The substitution energy and maximum gap near the Fermi level given here for 9 nitrogen-doped crystals came from PBE calculations run in Quantum ESPRESSO.

```
crystal     crystal structure                     defect  substitution energy (eV)  max. gap near the Fermi level (eV)
V2Cd2O7                  C2/m  N-doped, cell of 33 atoms                       4.7                               1.503
Mn3Cd2O8               P6_3mc  N-doped, cell of 26 atoms                       3.5                               0.513
ZrHf3O8                  Pmm2  N-doped, cell of 24 atoms                       5.5                               2.934
Cs4SnS4                 P-43m  N-doped, cell of 36 atoms                       4.1                               1.197
Si5SnC6                  P3m1  N-doped, cell of 36 atoms                       0.1                               1.004
Mg3Zn2CdO6               P3m1  N-doped, cell of 36 atoms                       4.4                               1.033
LaBO3                  P2_1/m  N-doped, cell of 30 atoms                       5.2                               2.961
SiSn3O8                  Cmmm  N-doped, cell of 24 atoms                       4.2                               1.008
La2Hf2O7                Fd-3m  N-doped, cell of 44 atoms                       6.0                               4.134
```

Where the substitution energy was higher, the maximum gap near the Fermi level was mostly larger too. N-doped Mn3Cd2O8 and N-doped Si5SnC6 did not fit this. The substitution energy of N-doped Mn3Cd2O8 was higher (3.5 eV against 0.1 eV), but its maximum gap near the Fermi level, 0.513 eV, was smaller than the 1.004 eV of N-doped Si5SnC6. The substitution energy ranged from 0.1 eV for N-doped Si5SnC6 to 6.0 eV for N-doped La2Hf2O7.

Defect energies were computed for neutral defects, with atoms exchanged with the pure elements.